For 15 crystals of space group R3, the table lists transverse speed of sound and elastic constant C44. These are calculated values, obtained with PET-OMAD-S in UPET.

| crystal | transverse speed of sound (km/s) | C44 (GPa) |
|---|---|---|
| Mg2TiGeSe6 | 2.089 | 20 |
| Mg2HfGeSe6 | 2.017 | 21 |
| TiAg2WO6 | 1.987 | 22 |
| Ga7Sb3As4 | 2.498 | 30 |
| Ga7Sb3AsP3 | 2.656 | 32 |
| AlGa7Sb2As6 | 2.390 | 32 |
| AlGa7As6N2 | 2.840 | 47 |
| Si13C | 4.935 | 54 |
| MgCdGe2O6 | 3.502 | 54 |
| Li7SbO6 | 4.201 | 69 |
| Ru4Si3C | 3.272 | 75 |
| Ru4Si3Ge | 3.120 | 77 |
| Co3PtSi4 | 3.066 | 78 |
| Co4Si3Ge | 3.808 | 107 |
| ZrSi5C6 | 5.619 | 122 |

Of all the crystals here, ZrSi5C6 has the highest elastic constant C44 (122 GPa) and Mg2TiGeSe6 the lowest (20 GPa). In most cases a higher transverse speed of sound goes with a higher elastic constant C44, although there are exceptions.

Si13C goes against this: its transverse speed of sound is higher than that of Co3PtSi4 (4.935 km/s against 3.066 km/s), yet its elastic constant C44 is lower (54 GPa against 78 GPa). The 6 crystals that contain silicon have a mean elastic constant C44 of 86 GPa, compared with 36 GPa for the rest.